A look at transverse speed of sound and shear modulus in crystals that contain arsenic

What follows are the calculated transverse speed of sound and shear modulus of 10 crystals that contain arsenic. The method was MACE-MPA-0, and the program was MACE. The mean atomic mass needs no simulation. Each formula determines it.

| crystal | structure | transverse speed of sound (km/s) | shear modulus (GPa) | mean atomic mass (u) |
|---|---|---|---|---|
| Ta2AsP | P-6m2 | 3.06 | 111.8 | 117 |
| PtAs2 | C2/c | 2.36 | 51.8 | 115 |
| In3BiAsP | Pm | 1.56 | 13.9 | 110 |
| Ga2In2SbAs2P | Pm | 2.19 | 24.5 | 84 |
| Al2In3As5 | Imm2 | 2.31 | 25.4 | 77 |
| AlInAs2 | Amm2 | 2.37 | 32.2 | 73 |
| AlGa4SbAs4 | Cm | 2.49 | 30.0 | 73 |
| Al3B2Sb4As | Imm2 | 2.22 | 22.9 | 66 |
| Mg4CdPdAs4 | Pm | 1.66 | 13.4 | 62 |
| Li4Mg4As3P | P-43m | 3.59 | 34.8 | 32 |

Crystals with a higher transverse speed of sound tend to have a higher shear modulus as well. AlGa4SbAs4 and PtAs2 go against this tendency. AlGa4SbAs4 has the higher transverse speed of sound, 2.49 km/s against 2.36 km/s. Yet its shear modulus is lower, 30.0 GPa against 51.8 GPa. At the top of the transverse speed of sound scale sits Li4Mg4As3P, with 3.59 km/s. At the bottom sits In3BiAsP, with 1.56 km/s.